We now look at 12 crystals of two elements. Their band gap and formation energy, as given below, come from r2SCAN calculations carried out in the unnamed code.

```
crystal    structure  band gap (eV)  formation energy (eV/atom)
Al4C3           R-3m           1.71                      -0.221
LiH        CsCl type           1.12                      -0.227
TiCo       CsCl type           0.00                      -0.271
PbSe            Cmcm           1.30                      -0.637
Li2O2       P6_3/mmc           2.83                      -1.528
SrTe       CsCl type           0.91                      -1.774
NaCl     zinc blende           5.55                      -1.985
V2O5            C2/m           1.72                      -2.300
CaO        CsCl type           3.28                      -2.742
SrO      zinc blende           2.89                      -2.768
KF         CsCl type           7.72                      -2.872
TiO2     baddeleyite           2.70                      -3.291
```

The formation energy ranges from -3.291 eV/atom for TiO2 up to -0.221 eV/atom for Al4C3. Crystals with a higher formation energy mostly have a smaller band gap, although this is a tendency rather than a strict rule. Compare NaCl with TiO2. Although the formation energy of NaCl (-1.985 eV/atom) is higher than that of TiO2 (-3.291 eV/atom), the band gap of NaCl (5.55 eV) is larger than that of TiO2 (2.70 eV).